Using VASP 6.6.1 with LAK, the mean nearest-neighbour distance and minimum direct gap were calculated for 12 crystals of two elements. The table shows the results.

```json
[
  {"crystal": "SiO2", "structure": "P6_322", "mean nearest-neighbour distance (Å)": 1.60, "minimum direct gap (eV)": 5.8},
  {"crystal": "GeC", "structure": "wurtzite", "mean nearest-neighbour distance (Å)": 2.00, "minimum direct gap (eV)": 3.5},
  {"crystal": "SiGe2", "structure": "I4_1/amd", "mean nearest-neighbour distance (Å)": 2.44, "minimum direct gap (eV)": 1.0},
  {"crystal": "SnO2", "structure": "P4_2/mnm", "mean nearest-neighbour distance (Å)": 2.07, "minimum direct gap (eV)": 1.9},
  {"crystal": "RuSi", "structure": "P2_13", "mean nearest-neighbour distance (Å)": 2.39, "minimum direct gap (eV)": 0.5},
  {"crystal": "PbTe", "structure": "rock salt", "mean nearest-neighbour distance (Å)": 3.35, "minimum direct gap (eV)": 1.4},
  {"crystal": "HfC", "structure": "zinc blende", "mean nearest-neighbour distance (Å)": 2.19, "minimum direct gap (eV)": 0.8},
  {"crystal": "Si3Ge2", "structure": "R-3m", "mean nearest-neighbour distance (Å)": 2.40, "minimum direct gap (eV)": 1.2},
  {"crystal": "ZrO2", "structure": "Pca2_1", "mean nearest-neighbour distance (Å)": 2.07, "minimum direct gap (eV)": 4.6},
  {"crystal": "RuGe", "structure": "P2_13", "mean nearest-neighbour distance (Å)": 2.47, "minimum direct gap (eV)": 0.3},
  {"crystal": "SiO2", "structure": "C222_1", "mean nearest-neighbour distance (Å)": 1.61, "minimum direct gap (eV)": 6.0},
  {"crystal": "OsSe2", "structure": "Pa-3", "mean nearest-neighbour distance (Å)": 2.51, "minimum direct gap (eV)": 0.6}
]
```

- For the minimum direct gap, the extremes are SiO2 (C222_1) at 6.0 eV and RuGe at 0.3 eV.
- On the whole, the minimum direct gap is smaller where the mean nearest-neighbour distance is larger.
- Against this tendency, PbTe has a larger mean nearest-neighbour distance than RuSi (3.35 Å against 2.39 Å) and still a larger minimum direct gap (1.4 eV against 0.5 eV).
- Grouping the crystals helps here: the 4 that contain oxygen have a mean minimum direct gap of 4.6 eV, the rest a mean of 1.2 eV.